# Point defects in crystals that contain oxygen: change in volume per atom, substitution energy and maximum atomic spin moment

Please find below the change in volume per atom, substitution energy and maximum atomic spin moment of 13 point defects in crystals that contain oxygen, which I calculated with PBE in the unnamed code.

| crystal | crystal structure | defect | change in volume (%) | substitution energy (eV) | max. spin moment of an atom (μB) |
|---|---|---|---|---|---|
| ZrHfTi2O8 | Pmm2 | In-doped, cell of 24 atoms | 4.11 | 6.6 | 0.451 |
| MgZn2O3 | P3m1 | Au-doped, cell of 36 atoms | 1.78 | 7.2 | 0.324 |
| Si2N2O | Cmc2_1 | C-doped, cell of 40 atoms | 1.09 | 3.5 | 0.389 |
| La2O3 | P6/mmm | N-doped, cell of 30 atoms | 0.78 | 5.4 | 0.700 |
| Ga3InO6 | Cm | N-doped, cell of 30 atoms | 0.77 | 4.4 | 0.625 |
| HfO2 | Pca2_1 | N-doped, cell of 24 atoms | 0.64 | 5.2 | 0.591 |
| Zn2GeSnO6 | R3 | N-doped, cell of 40 atoms | 0.44 | 4.4 | 0.554 |
| Ti3WO8 | Cmmm | N-doped, cell of 24 atoms | 0.32 | 2.7 | 0.000 |
| YTaO4 | P2_1 | H-doped, cell of 24 atoms | 0.18 | 5.0 | 0.177 |
| SnSO | P2_13 | N-doped, cell of 48 atoms | 0.10 | 4.1 | 0.547 |
| LiCrO2 | C2/m | N-doped, cell of 32 atoms | −0.05 | 3.5 | 2.293 |
| SrMn2O4 | I4_1/a | Fe-doped, cell of 28 atoms | −0.12 | 1.2 | 2.967 |
| CrFeO3 | R-3 | Ni-doped, cell of 40 atoms | −0.62 | 0.9 | 3.508 |

The highest substitution energy belongs to Au-doped MgZn2O3 (7.2 eV), and the lowest substitution energy to Ni-doped CrFeO3 (0.9 eV). There is a general tendency for the change in volume per atom to be larger where the substitution energy is higher. For H-doped YTaO4 and C-doped Si2N2O the tendency is reversed. The substitution energy is 5.0 eV for H-doped YTaO4 and 3.5 eV for C-doped Si2N2O, while the change in volume per atom is 0.18 % and 1.09 %, so that the change in volume per atom of H-doped YTaO4 is smaller despite its higher substitution energy. I have treated the defects as neutral, and the energies are stated relative to the pure elements, with which atoms are exchanged.